Calculated data: mean nearest-neighbour distance and density of 12 crystals that contain bismuth. Method: r2SCAN. Program: the unnamed code. Unlike the other columns, the mean atomic mass is derived from the formula.

\begin{tabular}{lrrrr}
\hline
crystal & structure & mean nearest-neighbour distance (Å) & density (g/cm³) & mean atomic mass (u) \\
\hline
InNi2BiO6 & R3 & 1.999 & 8.26 & 54 \\
AlGa2BiO6 & Cm & 1.906 & 6.57 & 47 \\
Ba2NbBiO6 & P4/mmm & 2.253 & 7.07 & 67 \\
BaSr5GaBiO2 & P4/mmm & 2.782 & 5.28 & 89 \\
LuAl2BiO6 & P4/mmm & 2.004 & 8.70 & 53 \\
BaNaZrBiO6 & F-43m & 2.252 & 6.41 & 56 \\
In6BiSb5 & P-4m2 & 2.849 & 5.83 & 126 \\
InBiF4 & Cmmm & 2.330 & 5.16 & 67 \\
ScAlBi2O6 & P4/mmm & 2.062 & 8.17 & 59 \\
Bi2O3 & P-3m1 & 2.368 & 10.10 & 93 \\
MgCuBi & half-Heusler & 2.753 & 7.67 & 99 \\
GeBiSbSe4 & I-4m2 & 2.821 & 6.31 & 103 \\
\hline
\end{tabular}

A higher mean atomic mass mostly goes with a larger mean nearest-neighbour distance in this table. Compare InNi2BiO6 with LuAl2BiO6. InNi2BiO6 has the higher mean atomic mass (54 u against 53 u), but its mean nearest-neighbour distance is smaller (1.999 Å against 2.004 Å). Mean nearest-neighbour distance ranges from 1.906 Å for AlGa2BiO6 to 2.849 Å for In6BiSb5.